## Films that contain palladium: density of states near the Fermi level and work function

In the following table I have gathered the density of states near the Fermi level and work function of 11 films that contain palladium, which were obtained from r2SCAN calculations carried out in VASP 6.6.1. For the structures, I used geometries that had been relaxed earlier with LDA.

| crystal | crystal structure | film | DOS within 0.2 eV of the Fermi level (states/eV per atom) | work function (eV) |
|---|---|---|---|---|
| Ni2PdPtSi2(11-20) | P3m1 | 3.9 Å | 0.656 | 4.622 |
| MnPdGe(10-10) | P-62m | 16.0 Å | 0.342 | 4.446 |
| HgPd(110) | P4/mmm | 12.7 Å | 0.252 | 4.449 |
| InPd3(111) | Cu3Au type | 4.5 Å | 0.821 | 4.835 |
| InPd2As(100) | Pmn2_1 | 7.1 Å | 0.427 | 4.610 |
| LaPd2Sb2(100) | P4/nmm | 9.2 Å | 0.466 | 4.173 |
| PdPt(100) | P4/nmm | 8.2 Å | 1.908 | 5.108 |
| PdAs2(001) | Pa-3 | 8.9 Å | 0.380 | 5.000 |
| Pd4S(100) | P-42_1c | 5.1 Å | 0.952 | 5.115 |
| CoPd(10-10) | P-3m1 | 4.5 Å | 0.940 | 4.959 |
| CoPdO2(11-20) | R-3m | 7.0 Å | 0.273 | 4.528 |

There is a tendency in the table for a higher density of states near the Fermi level to go together with a larger work function, even if not every crystal fits it. One exception can be seen when comparing Ni2PdPtSi2(11-20) with PdAs2(001). Although Ni2PdPtSi2(11-20) has the higher density of states near the Fermi level (0.656 states/eV per atom against 0.380 states/eV per atom), its work function of 4.622 eV is smaller than that of PdAs2(001), which is 5.000 eV.